The table lists minimum direct gaps for 8 crystals with the rock-salt structure, calculated with G0W0@PBEsol in VASP 6.6.1. A prior relaxation with PBEsol supplies the structures used here. The calculations do not produce the mean atomic mass. The formula determines it.

```
crystal  minimum direct gap (eV)  mean atomic mass (u)
LiF                         13.5                    13
MgO                          7.2                    20
NaF                         10.6                    21
MgS                          5.2                    28
MgSe                         3.9                    52
LiI                          6.2                    67
MgTe                         3.1                    76
PbSe                         0.6                   143
```

As a rule, where the minimum direct gap is larger, the mean atomic mass is lower. Not every pair follows the rule. The minimum direct gap of NaF is larger than that of MgO, 10.6 eV against 7.2 eV, yet its mean atomic mass, 21 u, is higher than that of MgO, 20 u. Of all entries, LiF has the largest minimum direct gap, 13.5 eV, and PbSe the smallest, 0.6 eV. The series MgO 7.2 eV, MgS 5.2 eV, MgSe 3.9 eV, MgTe 3.1 eV shows the minimum direct gap decreasing steadily down the group.